### Computed change in volume per atom and distance to the site's neighbours of point defects in crystals that contain tin

The table below lists the change in volume per atom and distance to the site's neighbours of 13 point defects in crystals that contain tin, calculated with LDA in GPAW 26.7.0.

```
crystal	crystal structure	defect	change in volume (%)	mean distance to neighbours (Å)
NbSnS2	P6_3/mmc	25% O	-8.568	2.169
Sn	P6_3/mmc	25% As	-6.795	2.691
Ge3Sn	Pmn2_1	8.33% B	-6.417	2.122
ZrSnTe4	P-3m1	25% Bi	-1.373	3.047
SnPbSe2	R-3m	In-doped, cell of 28 atoms	-0.351	2.973
ZrSnS4	P3m1	12.5% As	-0.049	2.777
AgAu2Sn	P-6m2	Bi-doped, cell of 32 atoms	0.584	2.859
AgAuPd4Sn4	Pm	25% Sb	0.717	2.866
Ge7Sn	Pmm2	Bi-doped, cell of 32 atoms	1.239	2.694
SnO2	rutile	25% Au	1.260	2.070
Ge6SnPb	P3m1	Bi-doped, cell of 32 atoms	2.436	2.782
SnSiO4	Cmmm	25% N	3.355	2.038
Si4SnC5	R3m	As-doped, cell of 40 atoms	3.499	2.255
```

- Comparing the change in volume per atom with the distance to the site's neighbours across the table, no consistent relation emerges.
- Although the change in volume per atom is almost identical for Bi-doped Ge7Sn (1.239 %) and SnO2 with 25% Au (1.260 %), the distance to the site's neighbours differs markedly: 2.694 Å against 2.070 Å.
- Of the crystals listed, As-doped Si4SnC5 has the largest change in volume per atom, at 3.499 %, while NbSnS2 with 25% O has the smallest, at -8.568 %.